### Calculated distance to the site's neighbours and change in volume per atom for a set of point defects in crystals that contain tellurium

Gathered in the table are 11 point defects in crystals that contain tellurium, together with their distance to the site's neighbours and change in volume per atom as calculated with the unnamed code using r2SCAN.

```json
[
  {"crystal": "PtTeSe", "crystal structure": "P3m1", "defect": "In-doped, cell of 27 atoms", "mean distance to neighbours (Å)": 2.832, "change in volume (%)": 3.6},
  {"crystal": "PdTe", "crystal structure": "NiAs type", "defect": "4.17% Bi", "mean distance to neighbours (Å)": 3.041, "change in volume (%)": 2.4},
  {"crystal": "Cd2Hg2Te3Se", "crystal structure": "R3m", "defect": "Sb-doped, cell of 32 atoms", "mean distance to neighbours (Å)": 2.999, "change in volume (%)": 2.0},
  {"crystal": "Cd3Hg3Te4Se2", "crystal structure": "Cm", "defect": "Sb-doped, cell of 24 atoms", "mean distance to neighbours (Å)": 2.753, "change in volume (%)": 1.2},
  {"crystal": "ZnCd4Te4Se", "crystal structure": "I-4m2", "defect": "Al-doped, cell of 50 atoms", "mean distance to neighbours (Å)": 2.657, "change in volume (%)": 0.0},
  {"crystal": "Mg2Cd3Te3Se2", "crystal structure": "Cm", "defect": "Sb-doped, cell of 30 atoms", "mean distance to neighbours (Å)": 2.776, "change in volume (%)": -0.2},
  {"crystal": "CdHgTeSe", "crystal structure": "P3m1", "defect": "Al-doped, cell of 36 atoms", "mean distance to neighbours (Å)": 2.588, "change in volume (%)": -0.3},
  {"crystal": "CuAgHgGeTe4", "crystal structure": "I-4", "defect": "Ga-doped, cell of 40 atoms", "mean distance to neighbours (Å)": 2.709, "change in volume (%)": -0.4},
  {"crystal": "Ga2TeS2", "crystal structure": "I4_1md", "defect": "12.5% As", "mean distance to neighbours (Å)": 2.434, "change in volume (%)": -0.5},
  {"crystal": "MgTe", "crystal structure": "R3m", "defect": "Cl-doped, cell of 24 atoms", "mean distance to neighbours (Å)": 2.694, "change in volume (%)": -1.1},
  {"crystal": "GaTlTeSe", "crystal structure": "Ama2", "defect": "P-doped, cell of 32 atoms", "mean distance to neighbours (Å)": 2.366, "change in volume (%)": -1.8}
]
```

The largest distance to the site's neighbours in the set belongs to PdTe with 4.17% Bi (3.041 Å), and the smallest to P-doped GaTlTeSe (2.366 Å). The data suggest that the distance to the site's neighbours is generally larger in crystals whose change in volume per atom is larger.

One departure from the trend concerns Al-doped ZnCd4Te4Se and Ga-doped CuAgHgGeTe4. Although the change in volume per atom of Al-doped ZnCd4Te4Se is larger, at 0.0 % compared with -0.4 %, its distance to the site's neighbours is smaller, 2.657 Å against 2.709 Å. Likewise, Al-doped CdHgTeSe has a larger change in volume per atom than Cl-doped MgTe, with -0.3 % against -1.1 %, but its distance to the site's neighbours of 2.588 Å is nonetheless smaller than that of Cl-doped MgTe, which is 2.694 Å.